## Films that contain indium and their ionisation energy and surface energy

We look at the ionisation energy and surface energy of 18 films that contain indium. The numbers are calculated, not measured. The method is PBE, and the program is the unnamed code.

| crystal | crystal structure | film | ionisation energy (eV) | surface energy (J/m²) |
|---|---|---|---|---|
| ScInN2(11-20) | P3m1 | 3.6 Å | 4.5 | 1.25 |
| AlGaIn2N4(11-20) | P3m1 | 6.7 Å | 5.4 | 1.24 |
| TaInO4(001) | P2/c | 10.4 Å | 6.7 | 1.22 |
| GaIn3N4(010) | Cm | 7.0 Å | 5.4 | 1.22 |
| InN(10-10) | wurtzite | 12.4 Å | 5.1 | 1.19 |
| In2O3(0001) | R-3c | 14.8 Å | 6.3 | 1.03 |
| In2CS(11-20) | R3m | 11.5 Å | 4.8 | 0.72 |
| GaIn4P5(11-20) | R3m | 6.2 Å | 5.3 | 0.62 |
| Ga2InAs3(010) | Imm2 | 12.5 Å | 4.9 | 0.53 |
| AlGaIn3As3N2(010) | Cm | 5.8 Å | 5.0 | 0.52 |
| Al3GaInAs5(11-20) | R3m | 4.1 Å | 5.4 | 0.47 |
| InB3Sb2P2(11-20) | R3m | 3.7 Å | 5.0 | 0.43 |
| Al2Ga2InSb5(11-20) | R3m | 8.9 Å | 4.7 | 0.42 |
| In2AsP(110) | I-42d | 4.3 Å | 5.3 | 0.41 |
| AlInBiAs(11-20) | R3m | 11.2 Å | 4.6 | 0.40 |
| GaIn4Sb5(11-20) | R3m | 4.6 Å | 4.8 | 0.29 |
| InAgSe2(110) | I-42d | 13.1 Å | 5.5 | 0.27 |
| In2Te2S(010) | Cm | 6.4 Å | 5.3 | 0.25 |

In this table, knowing the ionisation energy of a crystal tells us little about its surface energy. TaInO4(001) has the highest ionisation energy here, 6.7 eV. ScInN2(11-20) has the lowest, 4.5 eV.